Density and density of states near the Fermi level in a set of crystals that contain titanium

This table collects revTPSS results for the density and density of states near the Fermi level of 19 crystals that contain titanium. I performed the calculations with VASP. The column of mean atomic masses reflects only the composition given by each formula, not the calculations.

```
crystal             structure  mean atomic mass (u)  density (g/cm³)  DOS within 0.2 eV of the Fermi level (states/eV per atom)
KTiSn2O6                 Amm2                  42.0             3.51                                                      0.209
TiSi                     Pnma                  38.0             4.35                                                      0.288
Ti2MoSi4Ge2              C222                  49.9             5.94                                                      0.293
TiNbAl6                P4/mmm                  37.8             4.02                                                      0.294
Ti2NbSi4Ge2              C222                  49.6             5.73                                                      0.304
TiNbC2                 P4/mmm                  41.2             6.42                                                      0.315
TiTaCN                    R3m                  63.7            10.19                                                      0.329
Ti2VC3                  P-3m1                  30.5             5.24                                                      0.335
Ti5Al2C3                 R-3m                  32.9             4.19                                                      0.338
LaTiO3       cubic perovskite                  47.0             6.38                                                      0.405
LiTiS2                  P-3m1                  29.7             3.16                                                      0.497
ZrTiVN3                  P3m1                  38.7             6.39                                                      0.522
Ti2VWSi4                 Pmmm                  55.4             6.67                                                      0.563
TiTaSiC                   R3m                  67.2             8.37                                                      0.564
Ti3Al              Cu3Au type                  42.6             4.40                                                      0.967
Ti3In              Cu3Au type                  64.6             6.18                                                      1.015
TiAlWMo                 F-43m                  88.7             9.56                                                      1.018
TiRh                   P4/mmm                  75.4             8.63                                                      1.189
TiCo2             cubic Laves                  55.2             7.81                                                      1.341
```

A higher mean atomic mass mostly goes along with a higher density in this set. An exception: KTiSn2O6 has a higher mean atomic mass than Ti2VC3 (42.0 u against 30.5 u), yet its density of 3.51 g/cm³ is lower than the 5.24 g/cm³ of Ti2VC3. The lower density of KTiSn2O6 compared with Ti2VC3 comes from its larger volume per atom, 19.9 Å³ against 9.6 Å³. Density equals the mean atomic mass over the volume per atom, so the extra room outweighs the heavier atoms of KTiSn2O6. The tendency fails as well for Ti2MoSi4Ge2 against TiNbC2: the mean atomic mass is higher for Ti2MoSi4Ge2 (49.9 u vs. 41.2 u), but the density of Ti2MoSi4Ge2 is lower (5.94 g/cm³ vs. 6.42 g/cm³). Although the atoms of Ti2MoSi4Ge2 are heavier, it is the less dense of the two, because they take up more room: 14.0 Å³ per atom against 10.7 Å³ for TiNbC2. Since density is the mean atomic mass divided by the volume per atom, this larger volume fully accounts for the result. I find the highest density for TiTaCN and the lowest for LiTiS2, at 10.19 g/cm³ and 3.16 g/cm³ respectively.

Some of these crystals exist only on paper, and calculations like mine do not show whether all of them can be made.